The table lists the band gap and mean nearest-neighbour distance of 12 crystals that contain gallium. All values were calculated with SCAN+rVV10 in VASP.

```
crystal   structure  band gap (eV)  mean nearest-neighbour distance (Å)
GaBN2         P-4m2           3.57                                 1.70
Al2GaN3        Imm2           3.81                                 1.89
AlGaBP3        P3m1           1.26                                 2.16
Ga2S3        I4_1md           3.04                                 2.24
Al5GaP6       P-4m2           1.85                                 2.36
GaSe          P-6m2           1.28                                 2.44
GaSe            R3m           1.20                                 2.44
Al2GaAs3       Imm2           1.67                                 2.45
Li2GaRh       F-43m           0.00                                 2.55
GaInSbP        P3m1           0.00                                 2.55
Ga2Te5         I4/m           1.05                                 2.70
Ga6Mo         Fm-3m           0.00                                 2.74
```

Sorting by band gap roughly sorts by mean nearest-neighbour distance in the opposite direction. The match is not exact. Compare Al5GaP6 with AlGaBP3. The band gap of Al5GaP6 is larger, at 1.85 eV versus 1.26 eV. Its mean nearest-neighbour distance, at 2.36 Å versus 2.16 Å, is larger all the same.